Using the unnamed code, PBEsol calculations were carried out for 14 crystals of three elements. The table holds their calculated Debye temperature, elastic constant C33 and Poisson's ratio.

| crystal | structure | elastic Debye temperature (K) | C33 (GPa) | Poisson's ratio |
|---|---|---|---|---|
| HfTaC2 | P4/nmm | 581.0 | 676 | 0.20 |
| NbAl5Ni2 | I4/mmm | 579.4 | 238 | 0.24 |
| Ga3AlAs4 | P-4m2 | 343.1 | 109 | 0.25 |
| AlGa2As3 | I-4m2 | 346.0 | 109 | 0.25 |
| AlGa3Sb4 | P-4m2 | 262.1 | 81 | 0.25 |
| Pb3SeS2 | I4/mmm | 221.2 | 144 | 0.27 |
| MnFeNi | P3m1 | 609.9 | 559 | 0.28 |
| BaNbSb2 | I4/mmm | 227.8 | 86 | 0.28 |
| HfMoSi | P-62m | 398.3 | 262 | 0.29 |
| Fe6Si2B | P-62m | 570.3 | 260 | 0.30 |
| Cu2RhIr | P3m1 | 393.1 | 376 | 0.31 |
| Zn5Cd2S7 | R3m | 302.3 | 137 | 0.33 |
| Mg6Se5S | P3m1 | 249.5 | 69 | 0.36 |
| Hg4Se3S | P3m1 | 147.9 | 85 | 0.38 |

The highest Debye temperature in the table belonged to MnFeNi (609.9 K), the lowest to Hg4Se3S (147.9 K). A higher Debye temperature tended to go with a higher elastic constant C33.

NbAl5Ni2 (Debye temperature 579.4 K, elastic constant C33 238 GPa) and Cu2RhIr (Debye temperature 393.1 K, elastic constant C33 376 GPa) did not fit: the crystal with the higher Debye temperature had the lower elastic constant C33. With an almost equal Debye temperature, at 581.0 K and 579.4 K, HfTaC2 and NbAl5Ni2 still differed in the elastic constant C33, at 676 GPa and 238 GPa. The 3 crystals that contain selenium had a mean Debye temperature of 206.2 K. The others had a mean of 419.4 K.